Elastic constant C12, Poisson's ratio and effective electron mass for a set of crystals that contain hafnium

For this exercise we computed the elastic constant C12, Poisson's ratio and effective electron mass of 9 crystals that contain hafnium with LDA, using VASP 6.6.1, and collected the results in the following table.

```
crystal	C12 (GPa)	Poisson's ratio	electron mass (mₑ)
HfRhP (half-Heusler)	163.1	0.35	0.734
HfSiO4 (I-4m2)	130.6	0.35	1.622
HfSiC2 (P3m1)	106.8	0.34	0.325
HfPtGe (half-Heusler)	143.5	0.33	1.023
HfPtSi (half-Heusler)	148.5	0.33	1.070
Hf2AgIrSn2 (R3m)	100.4	0.31	0.436
Sr2HfTiO6 (P4mm)	133.3	0.26	0.603
BaSrHf2O6 (Fm-3m)	86.0	0.25	0.443
HfSeS (P3m1)	27.3	0.21	0.433
```

- There is a general tendency in the table for the effective electron mass to increase as the elastic constant C12 increases.
- Contrary to this tendency, HfRhP has a higher elastic constant C12 than HfSiO4 (163.1 GPa against 130.6 GPa), while its effective electron mass is smaller (0.734 mₑ against 1.622 mₑ).
- A further exception is HfSiC2. Its elastic constant C12 of 106.8 GPa is higher than that of BaSrHf2O6, which has 86.0 GPa, but its effective electron mass is smaller, at 0.325 mₑ compared with 0.443 mₑ.